### Comparing band gap on the k-point mesh and net spin moment per atom across crystals of four elements

For 12 crystals of four elements, we compute the band gap on the k-point mesh and net spin moment per atom with r2SCAN, using VASP, and collect the results in the table below. Before these calculations, we relax the crystal structures with PBE+U. Zero stands for any gap under 0.1 eV. We obtain the mean atomic mass from the formula, not from the calculations.

```
crystal            gap on the k-point mesh (eV)  net moment per atom (μB)  mean atomic mass (u)
Na4FeNi2O6 (C2/m)                          0.00                      0.31                 27.78
Li4FeCu3F12 (P-1)                          0.00                      0.35                 25.11
VTlGeO5 (C2/c)                             0.00                      0.12                 50.99
VCrCdO4 (Cmcm)                             0.00                      0.71                 39.91
KNa7Mn2O6 (C2/m)                           0.28                      0.00                 25.37
NaVMnO5 (Pmn2_1)                           0.47                      0.38                 26.11
RbK2VF7 (P4/mbm)                           0.76                      0.09                 31.60
Fe3CoP4O16 (Pm)                            0.90                      0.04                 25.26
Ba2ScVO6 (Fm-3m)                           1.55                      0.00                 46.66
Ba2ZrMnO6 (Fm-3m)                          2.16                      0.00                 51.68
KFeW2O8 (P-3m1)                            2.16                      0.00                 49.22
RbK2VO4 (P-1)                              4.04                      0.00                 34.83
```

The mean net spin moment per atom is 0.02 μB for the 4 crystals that contain potassium, compared with 0.24 μB for the rest of the table. Crystals with a larger band gap on the k-point mesh tend to have a smaller net spin moment per atom. Compared with VTlGeO5, NaVMnO5 goes against the trend. It has a larger band gap on the k-point mesh, 0.47 eV instead of 0.00 eV, and still its net spin moment per atom of 0.38 μB is larger than the 0.12 μB of VTlGeO5. Likewise, Fe3CoP4O16 does not follow the tendency when we compare it with KNa7Mn2O6. Its band gap on the k-point mesh is larger, 0.90 eV against 0.28 eV, but its net spin moment per atom is larger, 0.04 μB against 0.00 μB.